For each of 21 sheets that contain tin, the mean nearest-neighbour distance and minimum direct gap were calculated using PBE as implemented in GPAW 26.7.0, and the results are collected in the following table.

| crystal | mean nearest-neighbour distance (Å) | minimum direct gap (eV) |
|---|---|---|
| Mg2SnBr6 | 2.7359 | 3.2 |
| ZnSnS2 | 2.4464 | 1.9 |
| SrSnO2 | 2.3438 | 1.0 |
| ZnSnSe2 | 2.5808 | 1.3 |
| GeSn2S6 | 2.4826 | 1.5 |
| Mg2SnSe6O | 2.3996 | 1.6 |
| CdSnTeSe | 2.7154 | 1.0 |
| Hf2SnSe3S3 | 2.5857 | 1.1 |
| GeSn2SeS5 | 2.4981 | 1.3 |
| Zn2SnBr6 | 2.6717 | 2.9 |
| SnBiSbS4 | 2.7902 | 1.0 |
| SnPbCl4 | 2.8971 | 2.9 |
| Sn2BrN | 2.3865 | 0.8 |
| SnPbI4 | 3.2334 | 2.5 |
| Hg2SnBr6 | 2.8737 | 1.9 |
| Pt2SnSe6 | 2.5501 | 1.3 |
| GeSnO4 | 1.9804 | 3.0 |
| SnBiSbSe4 | 2.9110 | 0.9 |
| SnPbBr4 | 3.0386 | 2.7 |
| YSnSbTe4 | 3.0711 | 0.6 |
| BaSn2PbF8 | 2.2419 | 4.4 |

Within this set, the mean nearest-neighbour distance shows no systematic dependence on the minimum direct gap. The minimum direct gap ranges from 0.6 eV for YSnSbTe4 to 4.4 eV for BaSn2PbF8.